This table gives 7 crystals of space group Pmn2_1 that contain tellurium with their lattice parameter a and density, calculated in MACE 0.3.16 with MACE-MPA-0+D3(BJ). Mean atomic mass is not a calculated result. It follows from the formula.

| crystal | mean atomic mass (u) | a (Å) | density (g/cm³) |
|---|---|---|---|
| TaIrTe4 | 147.3 | 3.7344 | 9.492 |
| HgCdTe2 | 142.1 | 4.6357 | 6.702 |
| In2TeSe | 109.1 | 4.1435 | 5.565 |
| WMoTe2SeS | 107.7 | 3.3624 | 8.186 |
| GaInTeS | 86.1 | 4.0900 | 5.665 |
| WMoTeS3 | 83.9 | 3.2339 | 7.087 |
| VReTeS3 | 76.8 | 3.1679 | 6.670 |

Of all entries, HgCdTe2 has the largest lattice parameter a, 4.6357 Å, and VReTeS3 the smallest lattice parameter a, 3.1679 Å. A larger lattice parameter a generally goes with a higher mean atomic mass here, though not in every case. Compare In2TeSe and TaIrTe4. In2TeSe has a larger lattice parameter a (4.1435 Å vs 3.7344 Å), but its mean atomic mass is lower: 109.1 u vs 147.3 u.

Whether each crystal can be made is not shown by calculations of this kind, and some are known only on paper.